Minimum direct gaps of crystals of space group P-6m2

Calculations with HSE06, performed in VASP, provide the minimum direct gaps of the 12 crystals of space group P-6m2 gathered in the following table. Before these calculations, the crystal structures had been relaxed with PBE+D3(BJ). Unlike the other columns, the mean atomic mass is fixed by the formula and needs no calculation.

<table>
<tr><th>crystal</th><th>mean atomic mass (u)</th><th>minimum direct gap (eV)</th></tr>
<tr><td>AlGa5N6</td><td>38.3</td><td>2.916</td></tr>
<tr><td>AlGa3B2N6</td><td>28.5</td><td>2.777</td></tr>
<tr><td>WMoO4</td><td>57.3</td><td>2.086</td></tr>
<tr><td>WMoS4</td><td>68.0</td><td>2.016</td></tr>
<tr><td>W3MoS8</td><td>75.3</td><td>1.957</td></tr>
<tr><td>WMoSe4</td><td>99.3</td><td>1.815</td></tr>
<tr><td>GaInSeS</td><td>73.9</td><td>1.467</td></tr>
<tr><td>AlBAsN</td><td>31.7</td><td>1.285</td></tr>
<tr><td>MoTeSe</td><td>100.8</td><td>1.066</td></tr>
<tr><td>Ga2TeS</td><td>74.8</td><td>0.680</td></tr>
<tr><td>AlBP2</td><td>24.9</td><td>0.646</td></tr>
<tr><td>B4AsN3</td><td>20.0</td><td>0.436</td></tr>
</table>

Among these crystals, AlGa5N6 has the largest minimum direct gap, at 2.916 eV, while B4AsN3 has the smallest, at 0.436 eV. For these crystals, the mean atomic mass and the minimum direct gap appear to vary independently of one another. When one element is replaced by the next down its group of the periodic table, the minimum direct gap falls at each step: WMoO4 2.086 eV, WMoS4 2.016 eV, WMoSe4 1.815 eV. With mean atomic masses of 75.3 u and 74.8 u, W3MoS8 and Ga2TeS are almost alike in this respect, but their minimum direct gaps, 1.957 eV and 0.680 eV, are clearly apart.